# Table of crystals that contain palladium with maximum atomic spin moment, Fermi velocity and degree of spin polarisation near the Fermi level

The following table holds maximum atomic spin moment, Fermi velocity and degree of spin polarisation near the Fermi level of 18 crystals that contain palladium, as computed with LDA (VWN) in FLEUR. The structures come from an earlier relaxation with PBEsol, a different method from the one used here.

| crystal | structure | max. spin moment of an atom (μB) | mean Fermi velocity (×10⁵ m/s) | degree of spin polarisation (%) |
|---|---|---|---|---|
| NiPd | WC type | 0.809 | 2.033 | 81 |
| MnFeCoPd | P4mm | 2.596 | 2.053 | 41 |
| FeCoPd | Imm2 | 2.704 | 2.428 | 71 |
| Ni2Pd | CdI2 type | 0.725 | 2.509 | 76 |
| FeCo2Pd | Pmm2 | 2.609 | 2.551 | 66 |
| CoNiPd2 | Cm | 1.913 | 2.674 | 72 |
| FePdPt2 | P4/mmm | 3.146 | 2.676 | 44 |
| FePd3 | Cu3Au type | 3.222 | 2.795 | 48 |
| NiPd | R-3m | 0.778 | 2.859 | 73 |
| Co3Pd | R-3m | 1.740 | 2.970 | 70 |
| FeNiPdPt | Pmmm | 3.079 | 3.033 | 54 |
| CoPd | P4/mmm | 1.868 | 3.187 | 76 |
| CoPdPt | Imm2 | 1.953 | 3.376 | 51 |
| Co2Pd | CdI2 type | 1.760 | 3.785 | 58 |
| Fe2PdPt | Cmmm | 2.839 | 4.182 | 43 |
| FePd | P4/mmm | 2.826 | 4.521 | 58 |
| MnPd2Sb | Heusler | 3.887 | 5.194 | 17 |
| MnInPd2 | Heusler | 3.833 | 6.747 | 24 |

We see a general tendency for a larger maximum atomic spin moment to go with a lower degree of spin polarisation near the Fermi level. Not every pair follows the pattern. For FeNiPdPt and MnFeCoPd, the maximum atomic spin moments are 3.079 μB and 2.596 μB, so FeNiPdPt has the larger maximum atomic spin moment, yet the degrees of spin polarisation near the Fermi level are 54 % and 41 %, and the degree of spin polarisation near the Fermi level of FeNiPdPt is the higher one. For the 3 entries that contain manganese, the mean degree of spin polarisation near the Fermi level comes to 27 %. The other entries give 63 %.